This table covers 9 films that contain cobalt. Their density of states near the Fermi level and maximum atomic spin moment were calculated in FLEUR at the PW91 level. The structures had been relaxed beforehand with PBE.

```
crystal        crystal structure                     film  DOS within 0.2 eV of the Fermi level (states/eV per atom)  max. spin moment of an atom (μB)
Fe3CoPd(0001)                  –   8 Å, Pd at the surface                                                       0.99                              2.86
Fe2Co(001)                  Fmmm                   12.1 Å                                                       0.79                              2.71
Fe3Co2(0001)                   –   8 Å, Co at the surface                                                       0.88                              2.64
FeCoRu(001)                    –  12 Å, Ru at the surface                                                       1.43                              2.52
FeCo2(0001)            CdI2 type                   12.3 Å                                                       1.28                              2.51
Co3Cu(111)            Cu3Au type                    4.1 Å                                                       0.89                              1.84
CoRu4(10-10)                   –  12 Å, Co at the surface                                                       1.22                              1.51
Co2Ir4P3(111)                  –  10 Å, Co at the surface                                                       0.85                              1.12
Co3W(0001)              P6_3/mmc                    8.2 Å                                                       0.94                              0.68
```

In this table, density of states near the Fermi level and maximum atomic spin moment show no clear relation.